We begin with a table of 7 films with (111) faces that contain chlorine and their minimum direct gap and electron affinity. The values come from calculations with r2SCAN, carried out in VASP.

| crystal | crystal structure | film | minimum direct gap (eV) | electron affinity (eV) |
|---|---|---|---|---|
| Rb2PdCl6(111) | Fm-3m | 22.8 Å | 1.5 | 5.5 |
| Rb2SnCl6(111) | Fm-3m | 5.8 Å | 3.5 | 3.8 |
| Cs2SnCl6(111) | Fm-3m | 6.0 Å | 3.5 | 3.6 |
| Rb2TeCl6(111) | Fm-3m | 6.1 Å | 3.2 | 3.3 |
| Cs2TeCl6(111) | Fm-3m | 6.0 Å | 3.3 | 3.1 |
| CaCl2(111) | fluorite | 11.5 Å | 5.7 | 2.0 |
| BaCl2(111) | fluorite | 12.8 Å | 6.1 | 1.3 |

Of all the crystals listed, Rb2PdCl6(111) has the largest electron affinity, at 5.5 eV. The smallest electron affinity belongs to BaCl2(111), at 1.3 eV. Crystals with a larger minimum direct gap tend to have a smaller electron affinity. An exception is Rb2SnCl6(111). Its minimum direct gap (3.5 eV) is larger than that of Rb2TeCl6(111) (3.2 eV), while its electron affinity (3.8 eV) is larger than that of Rb2TeCl6(111) (3.3 eV). On average, the electron affinity is 4.2 eV for the 3 crystals that contain rubidium and 2.5 eV for the rest.